The table below holds the density of states near the Fermi level and maximum atomic spin moment of 14 point defects in crystals that contain boron. All values were calculated with r2SCAN in VASP 6.6.1. The geometries come from an earlier relaxation with PBEsol.

```
crystal     crystal structure                                     defect  DOS within 0.4 eV of the Fermi level (states/eV per atom)  max. spin moment of an atom (μB)
Co2B                   I4/mcm                 Cl-doped, cell of 24 atoms                                                        0.8                               1.3
EuB6                    Pm-3m                 Sr-doped, cell of 28 atoms                                                        0.5                               6.4
FeNiB2                   C2/m        Fe-on-Ni antisite, cell of 24 atoms                                                        0.4                               1.4
YCo4B                  P6/mmm                 Hf-doped, cell of 36 atoms                                                        0.8                               1.8
UWB4                     Cmmm  B vacancy (site 1 of 3), cell of 23 atoms                                                        0.6                               1.6
FeCo2B                   Pnma                                     25% Mn                                                        0.6                               3.2
Fe6Ge2B                 P-62m               Ge vacancy, cell of 26 atoms                                                        0.5                               2.7
AlFe2B2                  Cmmm                                      10% C                                                        0.2                               1.6
CrB2                   P6/mmm               Cr vacancy, cell of 23 atoms                                                        0.5                               2.1
Fe5SiB2                I4/mcm                 Al-doped, cell of 32 atoms                                                        0.6                               2.5
Fe2CoNi3B6               Amm2                 Cu-doped, cell of 24 atoms                                                        0.3                               1.7
Mn2AlB2                  Cmmm                                      25% C                                                        0.4                               1.7
FeB                      Cmcm                                     25% Cr                                                        0.4                               2.0
MnB2                   P6/mmm                B vacancy, cell of 23 atoms                                                        0.2                               2.7
```

At the extremes of maximum atomic spin moment stand Sr-doped EuB6 with 6.4 μB and Cl-doped Co2B with 1.3 μB. No evident pattern links the density of states near the Fermi level to the maximum atomic spin moment among these crystals.